**Computed density, Poisson's ratio, longitudinal speed of sound and Young's modulus, crystals that contain silver**

Given: the density, Poisson's ratio, longitudinal speed of sound and Young's modulus of 15 crystals that contain silver, as calculated with PET-MAD-S 1.6 in UPET.

```
crystal           structure  density (g/cm³)  Poisson's ratio  longitudinal speed of sound (km/s)  Young's modulus (GPa)
TiAl2Ag              P4/mmm            5.393             0.30                               5.172                  106.8
Li5AgCl6              P-3m1            2.790             0.27                               4.728                   50.0
Li2In2Ag                R3m            6.173             0.34                               3.346                   45.4
LiAg4Sb2               R-3m            7.943             0.41                               2.664                   23.5
Sr2Ag2PbAs            P-6m2            6.747             0.28                               3.347                   59.5
LuNb4AgO12              P-1            4.511             0.34                               4.341                   54.7
InAg6Bi                Pmm2           10.311             0.39                               3.090                   50.7
Al2CuAgTe4               P1            5.225             0.34                               3.667                   46.0
CuAg3Hg2Sn2Te8           C2            6.415             0.37                               3.036                   33.4
MgAg              CsCl type            6.106             0.31                               4.117                   75.1
Ag2Pt3                 C2/m           16.508             0.38                               3.520                  111.1
Li4AgAuSb2            P-4m2            6.698             0.31                               3.474                   57.6
AgPtW3Mo3              Pmmm           15.164             0.35                               4.704                  212.1
Ta3AgPtW3              Pmmm           17.499             0.35                               4.346                  203.5
MgAg2           cubic Laves            6.848             0.35                               3.896                   64.2
```

The density ranges from 2.790 g/cm³ for Li5AgCl6 to 17.499 g/cm³ for Ta3AgPtW3. Where the Poisson's ratio is higher, the density tends to be higher as well. An exception: LuNb4AgO12 has a higher Poisson's ratio than Sr2Ag2PbAs (0.34 against 0.28), and still its density of 4.511 g/cm³ is lower than that of Sr2Ag2PbAs, 6.747 g/cm³.